A look at density and volume per atom in crystals of space group P-3m1

For 7 crystals of space group P-3m1, the density and volume per atom listed here come from calculations with PBEsol, carried out in VASP 6.6.1. Unlike the other columns, the mean atomic mass needs no calculation of this kind, since it comes straight from the formula.

| crystal | density (g/cm³) | mean atomic mass (u) | volume per atom (Å³) |
|---|---|---|---|
| YI | 5.2 | 107.9 | 34.14 |
| Li2AuI3 | 6.3 | 98.6 | 26.15 |
| LiPb2N3 | 9.7 | 77.2 | 13.27 |
| RbK2Cl3 | 2.3 | 45.0 | 32.04 |
| V2N3 | 5.8 | 28.8 | 8.30 |
| Si | 2.3 | 28.1 | 20.03 |
| C | 3.5 | 12.0 | 5.62 |

Broadly speaking, a higher mean atomic mass goes hand in hand with a larger volume per atom in this table. The trend does not always hold. Li2AuI3 has a higher mean atomic mass than RbK2Cl3 (98.6 u against 45.0 u), yet its volume per atom is smaller: 26.15 Å³ compared with 32.04 Å³. The volume per atom spans a range from 5.62 Å³ for C up to 34.14 Å³ for YI.